Computed formation energy, density and volume per atom of crystals of space group P-6m2

rSCAN calculations in VASP 6.6.1 supplied the formation energy, density and volume per atom of the 9 crystals of space group P-6m2 in the following table. Mean atomic masses were obtained from the formulae rather than computed.

| crystal | formation energy (eV/atom) | density (g/cm³) | mean atomic mass (u) | volume per atom (Å³) |
|---|---|---|---|---|
| Y2Be3As4 | -0.69 | 4.3 | 56.06 | 21.79 |
| HfWN2 | -0.98 | 15.0 | 97.59 | 10.79 |
| Ta4WN5 | -1.13 | 15.2 | 97.77 | 10.65 |
| Ta4NbN5 | -1.36 | 13.6 | 88.67 | 10.83 |
| TaNbN2 | -1.39 | 11.6 | 75.47 | 10.80 |
| NaSr2AsI2 | -1.58 | 4.1 | 87.83 | 35.93 |
| CsSr2AsI2 | -1.64 | 4.3 | 106.15 | 41.30 |
| RbSr2AsI2 | -1.64 | 4.1 | 98.24 | 39.73 |
| KSr2AsI2 | -1.65 | 3.9 | 90.51 | 38.45 |

On the whole, the formation energy is lower where the volume per atom is larger. An exception is Y2Be3As4: its volume per atom is larger than that of Ta4WN5 (21.79 Å³ against 10.65 Å³), yet its formation energy is higher (-0.69 eV/atom against -1.13 eV/atom). Y2Be3As4 shows the highest formation energy in the table (-0.69 eV/atom), KSr2AsI2 the lowest (-1.65 eV/atom).